## Calculated ionisation energy, electron affinity and minimum direct gap of films with (100) faces

This page collects calculated ionisation energy, electron affinity and minimum direct gap for 9 films with (100) faces. The calculations were carried out in CP2K 2026.2 at the LDA level. All structures had been relaxed beforehand, with PBEsol.

\begin{tabular}{lrrrrr}
\hline
crystal & crystal structure & film & ionisation energy (eV) & electron affinity (eV) & minimum direct gap (eV) \\
\hline
MgSiO3(100) & C2/m & 20.7 Å & 6.86 & 3.8 & 3.07 \\
Zn5Se2S3(100) & C2 & 4.3 Å & 6.11 & 4.1 & 2.14 \\
Na3VO4(100) & I-42m & 7.5 Å & 5.60 & 3.8 & 1.84 \\
Zn3CdHgSe5(100) & Imm2 & 4.1 Å & 5.54 & 3.8 & 1.77 \\
GeO2(100) & Pbcn & 8.7 Å & 8.66 & 7.0 & 1.77 \\
MgGeO3(100) & C2/m & 10.7 Å & 6.65 & 4.9 & 1.75 \\
Si2Ge3Sn(100) & I-4m2 & 8.1 Å, H-capped & 4.23 & 3.3 & 0.91 \\
GaIn3Te4(100) & I-42m & 4.1 Å & 5.03 & 4.6 & 0.57 \\
Sc3AlN4(100) & I4/mmm & 11.0 Å & 4.00 & 3.7 & 0.33 \\
\hline
\end{tabular}

When the crystals are compared by ionisation energy, those with the higher values are mostly found to have a larger minimum direct gap too. This does not hold for every pair. GeO2(100) has a higher ionisation energy than Zn5Se2S3(100) (8.66 eV against 6.11 eV), but a smaller minimum direct gap (1.77 eV against 2.14 eV). Of all crystals in the table, Sc3AlN4(100) has the lowest ionisation energy (4.00 eV) and GeO2(100) the highest (8.66 eV).